## Crystals that contain antimony and their calculated densities of states near the Fermi level

The densities of states near the Fermi level given below for 8 crystals that contain antimony come from calculations with LAK in VASP 6.6.1. The crystal structures had been relaxed beforehand with PBEsol. The mean atomic mass is not a result of the calculations but follows directly from the formula.

```
crystal,structure,mean atomic mass (u),DOS within 0.2 eV of the Fermi level (states/eV per atom)
B4Sb2PN,R3m,41.5,0.1
CaGaAgSb2,P3m1,92.2,0.2
Ga3SbP4,R3m,56.9,0.3
AuSbTe2,P3m1,143.5,0.3
GaInSb2,Pmmn,107.0,0.4
NiSb,NiAs type,90.2,0.4
AuPdSn4Sb4,C222,126.5,0.4
BaPtSb,P-6m2,151.4,0.6
```

The density of states near the Fermi level is highest for BaPtSb (0.6 states/eV per atom) and lowest for B4Sb2PN (0.1 states/eV per atom). The mean atomic mass and the density of states near the Fermi level broadly rise together: a higher mean atomic mass usually comes with a higher density of states near the Fermi level. AuSbTe2 and NiSb go against this tendency: with a mean atomic mass of 143.5 u, AuSbTe2 exceeds NiSb (90.2 u) in this respect, yet its density of states near the Fermi level, 0.3 states/eV per atom, is lower than that of NiSb, 0.4 states/eV per atom.